## Table of band gaps for crystals of space group P-3m1

This table contains 9 crystals of space group P-3m1 with their band gaps, calculated with r2SCAN in GPAW. All structures had been relaxed beforehand using PBE. The column for mean atomic mass is computed from the formula alone.

```
crystal,band gap (eV),mean atomic mass (u)
YScF6,6.331,30.98
K3Cr2AgO8,2.442,32.65
Rb2TiF6,5.374,36.98
Rb2ZrF6,7.524,41.79
Rb2HfF6,7.943,51.49
TiAl2Ru3,0.000,67.51
LiAg2,0.000,74.23
YCd2Ge2,0.000,91.80
NiRuBi2,0.000,144.43
```

Crystals with a higher mean atomic mass tend to have a smaller band gap. Rb2HfF6 departs from the tendency relative to K3Cr2AgO8: mean atomic mass 51.49 u against 32.65 u, band gap 7.943 eV against 2.442 eV. Its band gap is thus larger although its mean atomic mass is higher.